Each row of the table is one of 10 films with (11-20) faces. The columns give the electron affinity, ionisation energy, surface energy and minimum direct gap from PBEsol calculations. The unnamed code was used for all of them.

```
crystal            crystal structure    film  electron affinity (eV)  ionisation energy (eV)  surface energy (J/m²)  minimum direct gap (eV)
CsCd4P3(11-20)                  R-3m   8.7 Å                    3.63                     4.1                   0.44                      0.4
GaInSbAs(11-20)                 P3m1   4.3 Å                    3.74                     5.2                   0.43                      1.5
Pb3TeSeS(11-20)                 P3m1   4.3 Å                    3.31                     4.8                   0.26                      1.6
MgZn4Te5(11-20)                  R3m   6.5 Å                    3.71                     5.3                   0.35                      1.9
Mg4Se3S(11-20)                 P-6m2   8.9 Å                    3.23                     5.5                   0.45                      2.3
Zn4CdTeSe4(11-20)                R3m   4.1 Å                    3.41                     5.7                   0.25                      2.3
Zn4Se3S(11-20)                   R3m   3.9 Å                    3.32                     5.9                   0.35                      2.5
NaNbO3(11-20)                    R3c  11.0 Å                    3.93                     6.5                   0.93                      2.6
Li2TaNbO6(11-20)                 R-3   7.7 Å                    4.16                     6.9                   1.23                      2.8
Al2O3(11-20)                     R3m   6.0 Å                    2.68                     6.7                   1.22                      4.1
```

Crystals with a larger minimum direct gap mostly have a higher ionisation energy as well. This is a tendency, not a strict rule. One exception is Pb3TeSeS(11-20) against GaInSbAs(11-20). Pb3TeSeS(11-20) has the larger minimum direct gap (1.6 eV against 1.5 eV). Yet its ionisation energy is lower: 4.8 eV against 5.2 eV. Among the crystals that contain oxygen, 3 in all, the mean minimum direct gap is 3.2 eV. Among the remaining ones it is 1.8 eV. Of all crystals in the table, Al2O3(11-20) has the largest minimum direct gap, at 4.1 eV. The smallest minimum direct gap belongs to CsCd4P3(11-20), at 0.4 eV.